Computed surface energy, ionisation energy, electron affinity and minimum direct gap in a set of films with (110) faces

The following values of surface energy, ionisation energy, electron affinity and minimum direct gap were obtained by calculation for 11 films with (110) faces. All calculations used PBEsol as implemented in the unnamed code.

| crystal | crystal structure | film | surface energy (J/m²) | ionisation energy (eV) | electron affinity (eV) | minimum direct gap (eV) |
|---|---|---|---|---|---|---|
| In2PN(110) | Pmc2_1 | 13.3 Å | 0.7 | 5.23 | 4.7 | 0.6 |
| LaH3(110) | Fm-3m | 5.8 Å | 1.0 | 2.54 | 1.6 | 0.9 |
| PbSe(110) | rock salt | 8.7 Å | 0.4 | 4.76 | 3.7 | 1.1 |
| AlP(110) | zinc blende | 9.7 Å | 1.0 | 5.73 | 4.8 | 1.2 |
| LaSO(110) | Cmce | 10.7 Å | 1.0 | 3.53 | 1.8 | 1.8 |
| Ca3CdO4(110) | P4/mmm | 11.9 Å | 0.7 | 4.19 | 2.3 | 2.2 |
| ZnTe(110) | zinc blende | 4.3 Å | 0.3 | 5.36 | 3.0 | 2.4 |
| LiH(110) | rock salt | 7.0 Å | 0.8 | 4.06 | 1.4 | 2.7 |
| SnSiO4(110) | C222_1 | 15.4 Å | 0.5 | 8.31 | 5.7 | 2.8 |
| TiO2(110) | Pbcn | 7.0 Å | 0.9 | 7.54 | 4.6 | 3.0 |
| ThCl4(110) | I4_1/amd | 11.9 Å | 0.3 | 8.15 | 4.4 | 3.7 |

Among these crystals the ionisation energy is highest for SnSiO4(110) (8.31 eV) and lowest for LaH3(110) (2.54 eV). As a tendency, the crystals whose electron affinity is larger also show a higher ionisation energy. An exception is found in In2PN(110) and ThCl4(110): the electron affinity of In2PN(110) is larger (4.7 eV against 4.4 eV), but its ionisation energy of 5.23 eV is lower than the 8.15 eV of ThCl4(110).